The table lists longitudinal speed of sound and Debye temperature for 13 crystals that contain sulfur, calculated with PET-MAD-S 1.6 in UPET 0.3.1.

| crystal | structure | longitudinal speed of sound (km/s) | elastic Debye temperature (K) |
|---|---|---|---|
| Sn2Te2SeS | Pm | 2.528 | 146.27 |
| TaRe3Te4S4 | R3m | 3.472 | 215.40 |
| CdPbSeS | R3m | 3.571 | 206.04 |
| Cu2HgPbS4 | I-42m | 3.863 | 217.86 |
| LuAgSeS | I4_1md | 3.936 | 235.80 |
| CaAg2S2 | P-3m1 | 4.209 | 250.61 |
| Zn4HgSe2S3 | Cm | 4.306 | 266.18 |
| Sn2SN | P4/mmm | 4.487 | 308.06 |
| GaAg2BS4 | I-4 | 4.574 | 250.46 |
| Be4HgSe4S | Imm2 | 5.000 | 356.02 |
| Zr2CdHgS6 | R32 | 5.115 | 300.35 |
| Y3SeS2 | Immm | 5.137 | 320.37 |
| Mg2AlAgS4 | Ama2 | 5.540 | 314.19 |

- A higher Debye temperature generally goes with a higher longitudinal speed of sound here, though not in every case.
- Not every pair fits. Although the Debye temperature of Zn4HgSe2S3 is higher than that of GaAg2BS4 (266.18 K, 250.46 K), its longitudinal speed of sound, 4.306 km/s, is lower than the 4.574 km/s of GaAg2BS4.
- No crystal in the table exceeds Be4HgSe4S in Debye temperature (356.02 K), and none falls below Sn2Te2SeS (146.27 K).